### Calculated mean nearest-neighbour distances for crystals that contain scandium

For 13 crystals that contain scandium, mean nearest-neighbour distances were computed using PET-OMAD-S in UPET, and the results are collected below. Unlike the other columns, the mean atomic mass needs no calculation, only the formula.

| crystal | structure | mean atomic mass (u) | mean nearest-neighbour distance (Å) |
|---|---|---|---|
| ScAl2BN4 | P3m1 | 21 | 1.79 |
| ScZr3B2C4 | Amm2 | 39 | 1.80 |
| ScAlIn2O6 | R3 | 40 | 1.99 |
| ScGaO3 | R32 | 33 | 1.99 |
| Sc2TiAgN4 | P-6m2 | 38 | 2.04 |
| ScAlGaN3 | Imm2 | 31 | 2.07 |
| ScAl6Cu6 | Immm | 45 | 2.54 |
| Sc2GeSe2S2 | Imm2 | 55 | 2.57 |
| Na3ScCl6 | P2_1/c | 33 | 2.57 |
| Sr4ScNbSe8 | C2/m | 80 | 2.70 |
| Sc2Nb2CuAu | Cm | 89 | 2.70 |
| ScZrGa2 | Pmmm | 69 | 2.90 |
| Cs2NaScI6 | Fm-3m | 110 | 3.14 |

The mean nearest-neighbour distance ranges from 1.79 Å for ScAl2BN4 to 3.14 Å for Cs2NaScI6. Broadly, where the mean nearest-neighbour distance is larger, the mean atomic mass is higher too.

Not every pair fits. ScAlGaN3 has 2.07 Å for the mean nearest-neighbour distance and ScZr3B2C4 has 1.80 Å, but the mean atomic mass of ScAlGaN3 (31 u) is lower than that of ScZr3B2C4 (39 u). Compare Na3ScCl6 with ScAlIn2O6 as well. The mean nearest-neighbour distance of Na3ScCl6 is larger (2.57 Å vs 1.99 Å), while the mean atomic mass of Na3ScCl6 is lower (33 u vs 40 u).